Degree of spin polarisation near the Fermi level, density of states near the Fermi level and Fermi velocity calculated for elemental crystals

The table summarizes the degree of spin polarisation near the Fermi level, density of states near the Fermi level and Fermi velocity computed for 9 elemental crystals, using the r2SCAN+rVV10 method as implemented in VASP.

| crystal | structure | degree of spin polarisation (%) | DOS within 0.2 eV of the Fermi level (states/eV per atom) | mean Fermi velocity (×10⁵ m/s) |
|---|---|---|---|---|
| Ir | bcc | 27 | 1.06 | 5.828 |
| Co | fcc | 61 | 0.65 | 5.377 |
| Fe | bcc | 67 | 0.74 | 4.433 |
| Fe | fcc | 68 | 0.81 | 4.359 |
| Ni | I4/mmm | 72 | 1.04 | 4.143 |
| Co | P6_3/mmc | 64 | 0.69 | 4.031 |
| Co | hcp | 70 | 0.80 | 3.911 |
| Ni | bcc | 72 | 1.10 | 3.865 |
| Ni | hcp | 81 | 1.51 | 2.548 |

- The highest degree of spin polarisation near the Fermi level is found for Ni (hcp) (81 %), the lowest for Ir (27 %).
- A higher degree of spin polarisation near the Fermi level is generally accompanied by a lower Fermi velocity, although the trend is not strict.
- This tendency is not followed by Fe (fcc) and Co (P6_3/mmc). Although the degree of spin polarisation near the Fermi level of Fe (fcc) is higher (68 % against 64 %), its Fermi velocity of 4.359 ×10⁵ m/s is higher than the 4.031 ×10⁵ m/s of Co (P6_3/mmc).
- The 3 crystals that contain nickel show a mean degree of spin polarisation near the Fermi level of 75 %, compared with 60 % for the remaining ones.